Calculated effective hole mass and minimum direct gap for crystals that contain oxygen

Calculated data: effective hole mass and minimum direct gap of 6 crystals that contain oxygen. Method: WC. Program: Quantum ESPRESSO. The calculations use structures relaxed beforehand with PBE.

```json
[
  {"crystal": "NbAsO4", "structure": "Cmcm", "hole mass (mₑ)": 0.459, "minimum direct gap (eV)": 1.4},
  {"crystal": "YAlO3", "structure": "R-3c", "hole mass (mₑ)": 0.930, "minimum direct gap (eV)": 5.0},
  {"crystal": "YGaO3", "structure": "R-3c", "hole mass (mₑ)": 1.162, "minimum direct gap (eV)": 3.6},
  {"crystal": "Ba2TiPbO6", "structure": "Amm2", "hole mass (mₑ)": 1.297, "minimum direct gap (eV)": 1.1},
  {"crystal": "ScNbO4", "structure": "P-4m2", "hole mass (mₑ)": 1.416, "minimum direct gap (eV)": 2.1},
  {"crystal": "NaLiNb2O6", "structure": "R3", "hole mass (mₑ)": 2.845, "minimum direct gap (eV)": 3.2}
]
```

For minimum direct gap, the top value is 5.0 eV, for YAlO3. The bottom value is 1.1 eV, for Ba2TiPbO6. There is no clear link between minimum direct gap and effective hole mass here.